Calculated values for crystals of two elements: mean nearest-neighbour distance and Fermi velocity

Collected below are the mean nearest-neighbour distance and Fermi velocity of 10 crystals of two elements, obtained from PBE calculations carried out with the unnamed plane-wave code.

```json
[
  {"crystal": "SiSn (CsCl type)", "mean nearest-neighbour distance (Å)": 3.0235, "mean Fermi velocity (×10⁵ m/s)": 13.524},
  {"crystal": "CuAu (WC type)", "mean nearest-neighbour distance (Å)": 2.7240, "mean Fermi velocity (×10⁵ m/s)": 11.025},
  {"crystal": "PbBi (P4/mmm)", "mean nearest-neighbour distance (Å)": 3.5332, "mean Fermi velocity (×10⁵ m/s)": 11.023},
  {"crystal": "InSb (rock salt)", "mean nearest-neighbour distance (Å)": 3.0740, "mean Fermi velocity (×10⁵ m/s)": 9.570},
  {"crystal": "YAl3 (Cu3Au type)", "mean nearest-neighbour distance (Å)": 3.0135, "mean Fermi velocity (×10⁵ m/s)": 7.340},
  {"crystal": "InMo (CsCl type)", "mean nearest-neighbour distance (Å)": 2.8699, "mean Fermi velocity (×10⁵ m/s)": 4.868},
  {"crystal": "ZnNi (CsCl type)", "mean nearest-neighbour distance (Å)": 2.5035, "mean Fermi velocity (×10⁵ m/s)": 4.678},
  {"crystal": "CoMo (R-3m)", "mean nearest-neighbour distance (Å)": 2.6494, "mean Fermi velocity (×10⁵ m/s)": 4.139},
  {"crystal": "InN (WC type)", "mean nearest-neighbour distance (Å)": 2.3904, "mean Fermi velocity (×10⁵ m/s)": 4.027},
  {"crystal": "TiNi (CsCl type)", "mean nearest-neighbour distance (Å)": 2.6073, "mean Fermi velocity (×10⁵ m/s)": 3.324}
]
```

At the upper end of the Fermi velocity values stands SiSn with 13.524 ×10⁵ m/s. The lower end is held by TiNi, with 3.324 ×10⁵ m/s. Broadly speaking, mean nearest-neighbour distance and Fermi velocity move together: the crystals whose mean nearest-neighbour distance is larger mostly show a higher Fermi velocity.

A comparison of PbBi with SiSn runs the other way. With 3.5332 Å against 3.0235 Å, the mean nearest-neighbour distance of PbBi is larger, while its Fermi velocity, 11.023 ×10⁵ m/s against 13.524 ×10⁵ m/s, is lower. A close match in mean nearest-neighbour distance does not guarantee a similar Fermi velocity. For SiSn and YAl3, the mean nearest-neighbour distance is 3.0235 Å and 3.0135 Å, whereas the Fermi velocity is 13.524 ×10⁵ m/s and 7.340 ×10⁵ m/s.